# Band gap, effective hole mass, effective electron mass and electron affinity of single layers

Below are the band gap, effective hole mass, effective electron mass and electron affinity for 11 single layers. All values were calculated with r2SCAN+rVV10 using the unnamed code.

```
crystal,band gap (eV),hole mass (mₑ),electron mass (mₑ),electron affinity (eV)
ScInTe3,0.84,0.24,0.319,4.6
WMoTe4,1.17,0.50,0.404,3.8
MoTe2,1.17,0.63,0.519,3.9
PbBi2Te4,1.31,0.26,0.112,4.3
In2Se3,1.68,0.44,0.217,4.0
SnS2,1.95,0.45,0.372,5.2
TiGeO3,2.00,1.25,5.511,4.1
MoO3,2.21,1.16,0.659,6.6
ZnSn2O3,2.39,7.69,0.568,2.9
MgTiO3,3.95,1.96,1.947,1.4
BN,5.18,0.65,0.940,0.9
```

BN has the largest band gap in the table, 5.18 eV, and ScInTe3 the smallest, 0.84 eV. A larger band gap mostly goes with a larger effective hole mass in this table. In2Se3 goes against this tendency. Its band gap is larger than that of MoTe2 (1.68 eV against 1.17 eV), yet its effective hole mass, 0.44 mₑ, is smaller than the 0.63 mₑ of MoTe2. A mean band gap of 1.12 eV is found for the 4 crystals that contain tellurium, and one of 2.77 eV for the others.